## Computed density and mean nearest-neighbour distance for crystals of four elements

Calculations with PET-MAD-S 1.6, carried out in UPET, provide the density and mean nearest-neighbour distance of the 8 crystals of four elements listed in the table below. The mean atomic mass listed in the table is not a result of the calculations but follows directly from the chemical formula.

```
crystal	structure	density (g/cm³)	mean atomic mass (u)	mean nearest-neighbour distance (Å)
AgCNO	R3m	4.12	37.5	1.4916
ZrNbGe2O6	Pmm2	5.16	42.5	2.0119
Nb2V2CN3	Imm2	7.15	42.7	2.1170
Al2GaInP4	Cm	3.47	45.3	2.3813
NbV8MoSi6	I-42m	5.90	47.8	2.4523
LaAgSO	P4/nmm	6.53	73.7	2.5288
Cs4SnPCl3	P-6m2	3.12	87.5	3.2909
GaIn3Te2Se2	C2	5.64	103.4	2.7098
```

Crystals with a larger mean nearest-neighbour distance tend to have a higher mean atomic mass as well, although the relation is not strict. The tendency does not hold for Cs4SnPCl3 and GaIn3Te2Se2. The mean nearest-neighbour distance is 3.2909 Å for Cs4SnPCl3 and 2.7098 Å for GaIn3Te2Se2, but the mean atomic mass of Cs4SnPCl3, 87.5 u, is lower than the 103.4 u of GaIn3Te2Se2.